The table lists the band gap and effective electron mass of 7 crystals that contain beryllium. All values were calculated with PBEsol in VASP. The crystal structures were relaxed with PBE beforehand.

| crystal | band gap (eV) | electron mass (mₑ) |
|---|---|---|
| BeF2 (P3_121) | 8.2 | 0.67 |
| Be2Al3GaO8 (Pm) | 3.7 | 0.43 |
| BeAl2O4 (P2_1/m) | 4.2 | 0.43 |
| BeAlGaO4 (P2_1/m) | 3.3 | 0.40 |
| Be2AlGa3O8 (Pm) | 2.9 | 0.37 |
| ZnBe3Te2S2 (R3m) | 1.6 | 0.25 |
| BeCd2Se2S (Imm2) | 1.0 | 0.13 |

The largest effective electron mass in the table belongs to BeF2 (0.67 mₑ). The smallest effective electron mass belongs to BeCd2Se2S (0.13 mₑ). Effective electron mass and band gap mostly rise together. A larger effective electron mass usually comes with a larger band gap.

With PBEsol, calculated band gaps usually fall below measured values.